## A table of formation energy, elastic constant C12 and elastic constant C44 for crystals of space group P3m1 that contain platinum

The table below lists formation energy, elastic constant C12 and elastic constant C44 for 13 crystals of space group P3m1 that contain platinum. All values were calculated with SevenNet-0 in SevenNet.

| crystal | formation energy (eV/atom) | C12 (GPa) | C44 (GPa) |
|---|---|---|---|
| Al3CuPt | -0.63 | 107.5 | 21 |
| Al2CuPt | -0.30 | 114.8 | 29 |
| Al6CoPt3 | -0.87 | 116.6 | 29 |
| Al2NiCuPt | -0.58 | 123.4 | 35 |
| Al3NiPtRh | -0.92 | 146.1 | 2 |
| AlCuPt | -0.43 | 147.1 | 28 |
| NiAg2Pt | 0.10 | 159.1 | 23 |
| MnCo9PtRu | 0.02 | 171.8 | 44 |
| NiCu3PtIr | 0.02 | 190.4 | 45 |
| AgPt2Ru | 0.20 | 196.6 | 17 |
| FeNiPt | 0.08 | 215.1 | 29 |
| Fe2NiPt | 0.09 | 233.1 | 43 |
| PtRhRu2 | 0.06 | 247.3 | 42 |

Among these crystals, AgPt2Ru has the highest formation energy (0.20 eV/atom) and Al3NiPtRh the lowest (-0.92 eV/atom). The formation energy and the elastic constant C12 broadly rise together: where the formation energy is higher, the elastic constant C12 is mostly higher. The trend does not hold for Al2CuPt and Al3NiPtRh. Although Al2CuPt has the higher formation energy (-0.30 eV/atom versus -0.92 eV/atom), its elastic constant C12 of 114.8 GPa is lower than the 146.1 GPa of Al3NiPtRh.